We calculated the density and volume per atom of 8 crystals of space group P2_1/m. The method was MACE-MPA-0+D3(BJ), and the program was MACE. The results fill the table below. The mean atomic mass is simply worked out from the chemical formula, not from the calculations.

```
crystal	mean atomic mass (u)	density (g/cm³)	volume per atom (Å³)
Sc2Si2O7	23.46	3.4	11.35
Y2Si2O7	31.45	4.0	13.04
AuSO3	55.41	6.4	14.42
ZnSnO2	54.02	6.2	14.48
La2Si2O7	40.54	4.6	14.75
SnSeS	76.58	5.3	23.83
Sb2TeSeS	96.43	5.8	27.70
BiSbTe3	142.71	7.2	32.82
```

The volume per atom and the mean atomic mass tend to rise together. Where the volume per atom is larger, the mean atomic mass is usually higher too. The tendency does not hold for La2Si2O7 and AuSO3. With 14.75 Å³ against 14.42 Å³, La2Si2O7 has the larger volume per atom, but with 40.54 u against 55.41 u, its mean atomic mass is lower. On average, the volume per atom is 13.61 Å³ for the 5 crystals that contain oxygen, and 28.12 Å³ for the others.